Results for crystals that contain thallium: mean nearest-neighbour distance and density

The table lists mean nearest-neighbour distance and density for 11 crystals that contain thallium, calculated with PET-OMAD-S in UPET 0.3.1. The mean atomic mass in the table comes from the formula of each crystal rather than from the calculations. Calculations of this kind do not show whether all of these crystals can be made, and some of them exist only on paper.

| crystal | mean nearest-neighbour distance (Å) | mean atomic mass (u) | density (g/cm³) |
|---|---|---|---|
| AlTlF4 (P4/mmm) | 1.990 | 51 | 6.0 |
| LiMg2Tl (Heusler) | 2.987 | 65 | 5.3 |
| CsTlSnCl6 (F-43m) | 2.698 | 74 | 4.3 |
| TlSbO3 (R-3) | 2.117 | 75 | 6.9 |
| Ga3InTl2P6 (P-4m2) | 2.428 | 77 | 5.5 |
| Zn3TlAs2P (P-6m2) | 2.485 | 83 | 6.5 |
| YTlS2 (P6_3/mmc) | 2.837 | 89 | 5.9 |
| TlPd3 (I4/mmm) | 2.796 | 131 | 13.5 |
| Tl2IBr (P4/mmm) | 3.366 | 154 | 6.7 |
| Tl3Ge (P6_3/mmc) | 3.264 | 171 | 10.9 |
| GaTlBi2 (P4/mmm) | 3.373 | 173 | 10.4 |

As a rule, though not without exceptions, the mean nearest-neighbour distance is larger for crystals whose mean atomic mass is higher. The tendency does not hold for Zn3TlAs2P and LiMg2Tl. Although the mean atomic mass of Zn3TlAs2P is higher (83 u compared with 65 u), its mean nearest-neighbour distance of 2.485 Å is smaller than the 2.987 Å of LiMg2Tl.

The same kind of deviation appears for Ga3InTl2P6 and CsTlSnCl6. With 77 u, Ga3InTl2P6 has the higher mean atomic mass of the two (against 74 u for CsTlSnCl6), and yet its mean nearest-neighbour distance of 2.428 Å is smaller than the value of 2.698 Å for CsTlSnCl6. With mean atomic masses of 74 u and 75 u, CsTlSnCl6 and TlSbO3 are almost alike in this respect, but the mean nearest-neighbour distance is 2.698 Å for CsTlSnCl6 and 2.117 Å for TlSbO3.